This step of the workflow collects the distance to the site's neighbours and change in volume per atom of 11 point defects in crystals that contain germanium, each calculated with r2SCAN using the unnamed plane-wave code.

```
crystal,crystal structure,defect,mean distance to neighbours (Å),change in volume (%)
Si3Ge2Sn2C3,R3m,"As-doped, cell of 40 atoms",2.091,-0.75
Ge,P6_3/mmc,"Cu-doped, cell of 32 atoms",2.339,-0.66
SiGe4,I-4m2,"P-doped, cell of 30 atoms",2.428,0.20
Ti2Si3Ge,C222,"Ga-doped, cell of 24 atoms",2.866,1.05
In2GeTe,I-42d,"Sn-doped, cell of 32 atoms",2.763,1.43
Si5Ge6Sn,P3m1,"In-doped, cell of 48 atoms",2.557,-0.35
WSiGe,Cm,"Ga-doped, cell of 45 atoms",2.676,-0.04
GeNi2O4,spinel,"Pd-doped, cell of 28 atoms",2.179,2.36
Mg2Zn2SiGeS8,C2/m,"In-doped, cell of 28 atoms",2.586,2.27
ZnGeO3,Pnma,"P-doped, cell of 40 atoms",2.270,4.50
SiGe3,C2/m,"Mn-doped, cell of 48 atoms",2.443,0.51
```

For these crystals, the distance to the site's neighbours does not follow the change in volume per atom in any clear way. The change in volume per atom ranges from -0.75 % for As-doped Si3Ge2Sn2C3 to 4.50 % for P-doped ZnGeO3.